**Crystals of three elements compared by elastic constant C11 and shear modulus**

The table below lists the elastic constant C11 and shear modulus of 15 crystals of three elements, all calculated with MACE-MPA-0 in MACE.

| crystal | structure | C11 (GPa) | shear modulus (GPa) |
|---|---|---|---|
| ZnCd2Se3 | P3m1 | 67.4 | 15 |
| SiGe6Sn3 | R3m | 97.0 | 25 |
| MgHg4S5 | R3m | 71.1 | 15 |
| MgZn4O5 | I-4m2 | 204.1 | 43 |
| Sc5PN4 | R-3m | 312.4 | 116 |
| MgZr4O8 | R-3m | 214.8 | 42 |
| NbAl2Ni | Heusler | 191.8 | 38 |
| Al2Fe3Mo3 | R-3m | 254.6 | 46 |
| CaMg4Ta | P-6m2 | 75.3 | 11 |
| HfCo3C2 | P6/mmm | 540.6 | 169 |
| MgHfSi | P6_3/mmc | 172.4 | 62 |
| CoNi6Sn | P4/mmm | 273.4 | 86 |
| Ag3IBr2 | P-3m1 | 50.8 | 9 |
| ZrGeO3 | cubic perovskite | 278.2 | 40 |
| Na3CuI4 | P-43m | 18.7 | 3 |

As a rule of thumb, the shear modulus follows the elastic constant C11 here. A crystal whose elastic constant C11 is higher mostly has a shear modulus that is higher. Compare ZrGeO3 and MgHfSi: the elastic constant C11 is higher for ZrGeO3 (278.2 GPa, against 172.4 GPa), while the shear modulus is lower (40 GPa, against 62 GPa).